Single layers: density of states near the Fermi level and net spin moment per atom

We calculated the density of states near the Fermi level and net spin moment per atom of 9 single layers with optB86b-vdW, using VASP, and the results are listed below. We did not relax the structures with the same method. They had already been relaxed with PBEsol.

| crystal | DOS within 0.2 eV of the Fermi level (states/eV per atom) | net moment per atom (μB) |
|---|---|---|
| MnPSe3 | 0.42 | 0.906 |
| MnFeP2Se6 | 0.72 | 0.747 |
| VClO | 0.78 | 0.667 |
| CoPdBr4 | 1.38 | 0.525 |
| CoPtBr4 | 1.19 | 0.512 |
| CrCoS2Br2 | 0.21 | 0.496 |
| CrNiS2Br2 | 0.44 | 0.459 |
| MnPTe3 | 0.74 | 0.333 |
| VPtTe2Se2 | 0.55 | 0.144 |

Knowing the density of states near the Fermi level of one of these crystals tells you little about its net spin moment per atom.